This file covers 11 crystals that contain aluminium. Their density, Fermi velocity and volume per atom are results of calculations with LDA in VASP 6.6.1, not measured values. The column of mean atomic mass is computed from composition, not from the calculations.

```
crystal             mean atomic mass (u)  density (g/cm³)  mean Fermi velocity (×10⁵ m/s)  volume per atom (Å³)
AlRu3 (Fm-3m)                      82.55            10.29                            1.79                  13.3
Li2AlAg (Heusler)                  37.18             4.39                           10.65                  14.1
AlIr (R-3m)                       109.60            13.20                            7.02                  13.8
TiAl (R-3m)                        37.42             3.92                            3.00                  15.9
LiAl3 (Cu3Au type)                 21.97             2.33                           11.54                  15.7
AlAg2 (I4/mmm)                     80.91             8.65                           12.13                  15.5
TiAl2Ag (P4/mmm)                   52.43             5.69                            4.58                  15.3
Al2CoPt (Heusler)                  76.99            10.12                            4.12                  12.6
AlSb (I-4m2)                       74.37             5.50                           11.79                  22.4
Al2SbP (R-3m)                      51.67             4.50                            8.78                  19.1
AlCoTeSe (P3m1)                    73.12             6.76                            4.53                  18.0
```

The density ranges from 2.33 g/cm³ for LiAl3 to 13.20 g/cm³ for AlIr. As a tendency, the density is higher for crystals whose mean atomic mass is higher. The tendency does not hold for TiAl and Li2AlAg. Although the mean atomic mass of TiAl is higher (37.42 u compared with 37.18 u), its density, 3.92 g/cm³, is lower than that of Li2AlAg, 4.39 g/cm³. The volume per atom of TiAl is 15.9 Å³, compared with 14.1 Å³ for Li2AlAg. This difference outweighs the heavier atoms of TiAl, which is why TiAl is the less dense crystal.

Volumes obtained with LDA tend to be slightly smaller than measured ones, which makes the densities slightly too high.